### The maximum atomic spin moment and degree of spin polarisation near the Fermi level of crystals that contain arsenic from calculation

Gathered in the table are 8 crystals that contain arsenic, together with their maximum atomic spin moment and degree of spin polarisation near the Fermi level as calculated with GPAW 26.7.0 using LDA. The geometries entering these calculations stem from an earlier relaxation with PBEsol. The mean atomic mass given in the table is not a calculated result but follows directly from the chemical formula.

| crystal | structure | max. spin moment of an atom (μB) | degree of spin polarisation (%) | mean atomic mass (u) |
|---|---|---|---|---|
| Ti3Mn3InAs | Amm2 | 2.02 | 19.49 | 62.3 |
| CrW2As2C | Amm2 | 0.41 | 12.76 | 96.9 |
| MnAs | NiAs type | 2.21 | 21.42 | 64.9 |
| Cr2GaAs | P2_1 | 0.63 | 15.07 | 62.2 |
| MnRuAs | P-62m | 3.28 | 15.26 | 77.0 |
| CoRhAs | P-62m | 1.00 | 83.48 | 78.9 |
| Fe2As | P4/nmm | 1.99 | 53.78 | 62.2 |
| Cr2Cu2AsP | P4mm | 2.18 | 1.30 | 56.2 |

Cr2Cu2AsP has the lowest degree of spin polarisation near the Fermi level in the table, 1.30 %, whereas that of CoRhAs, 83.48 %, is the highest. Knowing the mean atomic mass of a crystal in this set says little about its degree of spin polarisation near the Fermi level, since the two vary without any evident pattern. Calculations of this kind do not show whether all of these crystals can be made, and some of them exist only on paper.